Survey of electron affinity, ionisation energy and band gap across single layers

This table gives the electron affinity, ionisation energy and band gap of 13 single layers. The values are results of calculations with HSEsol in VASP 6.6.1. The geometries were not relaxed with the same method. They had been relaxed with PBEsol in advance.

```
crystal	electron affinity (eV)	ionisation energy (eV)	band gap (eV)
Ge4SeS3	3.058	4.72	1.7
Si5C3	3.181	5.17	2.0
Bi4Sb2Te9	4.351	5.50	1.2
ZrTiSeS2O3	4.165	5.57	1.4
TlI	2.386	5.62	3.2
TiS2	5.531	6.03	0.5
Hf2TiSnS8	5.495	6.90	1.4
Hf4PtSnS12	4.820	6.92	2.1
ZrHfSnS6	5.313	7.13	1.8
Y2MgH8	3.680	7.57	3.9
LiBiCl4	4.368	8.13	3.8
KBiCl4	4.548	8.13	3.6
NaBiCl4	4.521	8.23	3.7
```

The band gap and the ionisation energy tend to rise together. Where the band gap is larger, the ionisation energy is mostly higher too. Ge4SeS3 is an exception. Its band gap is larger than that of TiS2 (1.7 eV against 0.5 eV). Yet its ionisation energy, 4.72 eV, is lower than that of TiS2, 6.03 eV. Consider the 3 crystals that contain chlorine. Their mean ionisation energy is 8.16 eV. The remaining crystals average 6.11 eV. The ionisation energy reaches its maximum for NaBiCl4 and its minimum for Ge4SeS3. The two values are 8.23 eV and 4.72 eV.